Calculations with LDA in VASP gave the mean nearest-neighbour distance and effective hole mass of 10 crystals that contain indium, which the table reports.

```
crystal,mean nearest-neighbour distance (Å),hole mass (mₑ)
Sc3In2N5 (Immm),2.2235,0.518
YSc3In2N6 (C2/m),2.2463,0.517
AlGaInN3 (P2_1),1.9311,0.495
ScInN2 (R-3m),2.2455,0.399
Sc4InN5 (R-3m),2.2260,0.376
AlInP2 (Pmc2_1),2.3944,0.316
AlIn3P4 (Cm),2.4388,0.243
AlIn2AsP2 (Imm2),2.4248,0.165
GaIn5P6 (Pm),2.4607,0.126
InP (zinc blende),2.5259,0.114
```

- The effective hole mass is largest for Sc3In2N5, at 0.518 mₑ, and smallest for InP, at 0.114 mₑ.
- Crystals with a larger effective hole mass tend to have a smaller mean nearest-neighbour distance.
- YSc3In2N6 and Sc4InN5 depart from this tendency. The effective hole mass of YSc3In2N6 is larger (0.517 mₑ against 0.376 mₑ), but its mean nearest-neighbour distance is larger (2.2463 Å against 2.2260 Å).
- The 5 crystals that contain phosphorus have a mean effective hole mass of 0.193 mₑ, the others a mean of 0.461 mₑ.